We have now completed AM05 calculations in Quantum ESPRESSO 7.5 for 7 crystals that contain germanium, and the table below gives the resulting minimum direct gap, effective hole mass and mean nearest-neighbour distance for each of them.

```
crystal                     minimum direct gap (eV)  hole mass (mₑ)  mean nearest-neighbour distance (Å)
Si5GeN8 (F-43m)                                3.45           0.760                               1.8364
Mg2GeO4 (spinel)                               3.18           0.894                               1.8727
HfGeO4 (P-42_1m)                               2.50           1.943                               1.9335
GeSiC2 (P-4m2)                                 1.75           0.408                               1.9159
CsGeCl3 (cubic perovskite)                     0.77           0.080                               2.8489
CsGeBr3 (cubic perovskite)                     0.48           0.048                               2.9886
CsGeI3 (cubic perovskite)                      0.40           0.040                               3.1935
```

The largest minimum direct gap in the table belongs to Si5GeN8 (3.45 eV), and the smallest to CsGeI3 (0.40 eV). The table suggests that a larger minimum direct gap goes, more often than not, with a smaller mean nearest-neighbour distance. The comparison between HfGeO4 and GeSiC2 runs the other way. Although the minimum direct gap of HfGeO4 is larger, at 2.50 eV against 1.75 eV, its mean nearest-neighbour distance is larger, at 1.9335 Å against 1.9159 Å. Taking the mean minimum direct gap separately, we obtain 0.55 eV for the 3 crystals that contain caesium and 2.72 eV for all others.